# Computed effective hole masses of crystals that contain antimony

We calculated effective hole masses for 7 crystals that contain antimony. The method was rSCAN. The program was GPAW 26.7.0. The results are listed below. Geometries were taken from a PBE relaxation done beforehand. The column of mean atomic mass comes from the chemical formula alone.

```
crystal	structure	mean atomic mass (u)	hole mass (mₑ)
Al4Sb2AsP	Pm	57	0.33
Tl3SbTe3	R3m	160	0.67
Tl3SbS3	R3m	119	0.51
Al2SbAs	P-4m2	63	0.21
Al2SbAs	Pmn2_1	63	0.34
Tl3SbO3	R3m	112	0.91
AlGaSbP	Pmm2	62	0.18
```

Where the mean atomic mass is higher, the effective hole mass is usually larger too. Compare Tl3SbTe3 with Tl3SbO3. The mean atomic mass of Tl3SbTe3, 160 u, is higher than the 112 u of Tl3SbO3. The effective hole mass of Tl3SbTe3, 0.67 mₑ, is smaller than the 0.91 mₑ of Tl3SbO3. This goes against the tendency. The effective hole mass ranges from 0.18 mₑ for AlGaSbP to 0.91 mₑ for Tl3SbO3. For the 3 crystals that contain thallium, the effective hole mass averages 0.70 mₑ. For all others it averages 0.27 mₑ.